The following table gives work function and surface energy for each of 8 films with (10-10) faces, as calculated at the PBE level in VASP 6.6.1.

\begin{tabular}{lrrrr}
\hline
crystal & crystal structure & film & work function (eV) & surface energy (J/m²) \\
\hline
CoNiAs2(10-10) & P-3m1 & 9.4 Å & 4.837 & 0.876 \\
NbN(10-10) & NiAs type & 7.7 Å & 3.580 & 2.148 \\
NaHg2(10-10) & P6/mmm & 9.0 Å & 3.740 & 0.343 \\
Zn(10-10) & hcp & 6.8 Å & 4.292 & 0.619 \\
Ti2O(10-10) & CdI2 type & 7.7 Å & 3.592 & 2.584 \\
SrCu4As2(10-10) & R-3m & 4.9 Å & 3.946 & 0.914 \\
LiAg(10-10) & R-3m & 6.8 Å & 3.296 & 0.611 \\
La2Sn(10-10) & P6\_3/mmc & 14.7 Å & 3.171 & 0.826 \\
\hline
\end{tabular}

In this table, the work function and the surface energy show no clear relation to each other. At the upper end of the surface energy column stands Ti2O(10-10) with 2.584 J/m². At the lower end stands NaHg2(10-10) with 0.343 J/m².